### A table of surface energy and mean nearest-neighbour distance for films that contain platinum

For this exercise we take 9 films that contain platinum and tabulate their surface energy and mean nearest-neighbour distance, values that were calculated with MACE-MPA-0 using MACE 0.3.16.

```
crystal	crystal structure	film	surface energy (J/m²)	mean nearest-neighbour distance (Å)
SrIn2Pt(001)	Cmcm	4.0 Å	0.75	2.8698
YZrPt2(010)	Amm2	3.5 Å	1.20	2.6672
Fe2PdPt(110)	Pmmm	8.7 Å	1.65	2.6391
PtTe2(11-20)	CdI2 type	8.1 Å	0.67	2.6278
CoPt(101)	P4/mmm	10.9 Å	1.84	2.5854
Al3Cu4AgPt2(010)	Cm	8.4 Å	1.12	2.5177
MnFeCoPt(110)	P4mm	4.1 Å	1.89	2.4541
Ti2CoPtSi2(010)	P2_1/m	5.6 Å	2.38	2.3793
Ni3Pd2PtSi3(010)	Amm2	15.7 Å	1.66	2.3538
```

Broadly speaking, the crystals with a larger mean nearest-neighbour distance are those with a lower surface energy, though the link is a tendency rather than a rule. YZrPt2(010) and PtTe2(11-20) go against this tendency. YZrPt2(010) has the larger mean nearest-neighbour distance (2.6672 Å against 2.6278 Å), yet its surface energy is higher: 1.20 J/m² against 0.67 J/m². A similar mean nearest-neighbour distance does not guarantee a similar surface energy. For Fe2PdPt(110) and PtTe2(11-20) the mean nearest-neighbour distance is 2.6391 Å and 2.6278 Å, but the surface energy is 1.65 J/m² and 0.67 J/m².